The table below lists 8 crystals of space group P4mm with their minimum optical phonon frequency and formation energy, all calculated with r2SCAN in the unnamed code.

```
crystal     min. optical phonon at Γ (cm⁻¹)  formation energy (eV/atom)
ZrHfTi2N4                            131.60                       -1.89
CsNbO3                                88.85                       -2.68
La2BiClF2                             53.34                       -2.92
CoSbO3                              -210.46                       -1.07
Na2Au2TeSe                           -77.39                       -0.51
TiTaW2                               108.19                        0.00
KNbO3                               -121.94                       -2.78
WMoO6                               -225.12                       -2.17
```

The formation energy ranges from -2.92 eV/atom for La2BiClF2 up to 0.00 eV/atom for TiTaW2. For this set, knowing the minimum optical phonon frequency tells you little about the formation energy. Negative entries in this table are imaginary frequencies written with a minus sign. Their presence shows that the structure is not stable as given. The calculations do not settle whether each of these crystals can be made. Some are paper structures only.